The following table gives calculated values for the effective electron mass and minimum direct gap of 13 crystals that contain magnesium. The calculations were carried out in GPAW with PBEsol+D3. All structures had been relaxed beforehand, using PBEsol. We should point out that the mean atomic mass is simply obtained from the formula and was not calculated.

| crystal | electron mass (mₑ) | mean atomic mass (u) | minimum direct gap (eV) |
|---|---|---|---|
| MgF2 (P6_222) | 6.35 | 21 | 6.506 |
| Mg2GeO4 (P-3m1) | 0.37 | 26 | 3.467 |
| Mg2ZnO3 (P-3m1) | 0.31 | 27 | 3.155 |
| Mg4TeO7 (F-43m) | 0.29 | 28 | 0.732 |
| MgGeN2 (R-3m) | 0.39 | 31 | 2.843 |
| MgZn2O3 (P3m1) | 0.20 | 34 | 1.190 |
| MgGa4CdO8 (F-43m) | 0.24 | 39 | 2.290 |
| MgZn2S3 (P3m1) | 0.19 | 42 | 2.243 |
| Mg4TeSe3 (P3m1) | 0.18 | 58 | 1.476 |
| MgZn2Se3 (P3m1) | 0.11 | 65 | 1.451 |
| CaMg2Sb2 (P-3m1) | 0.30 | 66 | 1.385 |
| MgZn2Te3 (P3m1) | 0.10 | 90 | 1.309 |
| MgZnHgTe3 (Imm2) | 0.07 | 112 | 0.691 |

The effective electron mass ranges from 0.07 mₑ for MgZnHgTe3 to 6.35 mₑ for MgF2. The table suggests an inverse connection between effective electron mass and mean atomic mass. Crystals with a larger effective electron mass usually show a lower mean atomic mass. The tendency does not hold for every pair. Compare CaMg2Sb2 and MgZn2O3: CaMg2Sb2 has the larger effective electron mass (0.30 mₑ against 0.20 mₑ), while its mean atomic mass is higher (66 u against 34 u).